Table of maximum zone-centre phonon frequency without LO shift, minimum optical phonon frequency and formation energy for crystals that contain nickel

Below are maximum zone-centre phonon frequency without LO shift, minimum optical phonon frequency and formation energy of 17 crystals that contain nickel, all computed with MACE-MPA-0 using MACE 0.3.16.

```
crystal	structure	max. phonon at Γ, no LO shift (cm⁻¹)	min. optical phonon at Γ (cm⁻¹)	formation energy (eV/atom)
Mg2Co3Ni3C2	Pmmm	528.84	88.75	-0.11
Ni6Sn2C	P-62m	423.52	-42.56	0.05
CoNiC2	P4/mmm	394.33	-248.55	1.28
Al2CoNi	P3m1	350.92	38.83	-0.14
Ni5Si3Ge2	P2/m	342.16	-49.93	-0.22
AlNi3Bi	P-6m2	287.44	53.82	-0.01
Fe6Co5Ni	Pmmm	265.43	124.06	-0.04
TaCo8NiW2	Pmm2	257.38	94.05	-0.12
CrFeNiCu	P4mm	253.34	122.04	0.15
Co2Ni5Pt	Cmmm	251.68	114.91	-0.01
MnFeNi3Pt3	P4mm	243.12	94.49	-0.19
NiMoSi	half-Heusler	241.73	173.41	0.01
Mn3Co3Ni4	P4mm	239.67	67.01	0.02
CeGaNi2As	I4mm	217.91	48.07	-0.68
Co2NiSn	Heusler	194.81	135.99	0.07
Ni4CuAg7Sn4	Pm	186.40	31.37	0.02
NiSn8Sb	C222	157.62	29.52	-0.01
```

Sorting by the formation energy gives no clear trend in the maximum zone-centre phonon frequency without LO shift. The formation energy spans from -0.68 eV/atom for CeGaNi2As to 1.28 eV/atom for CoNiC2.

Negative frequencies in the table denote imaginary modes, so the structure is not stable in this form.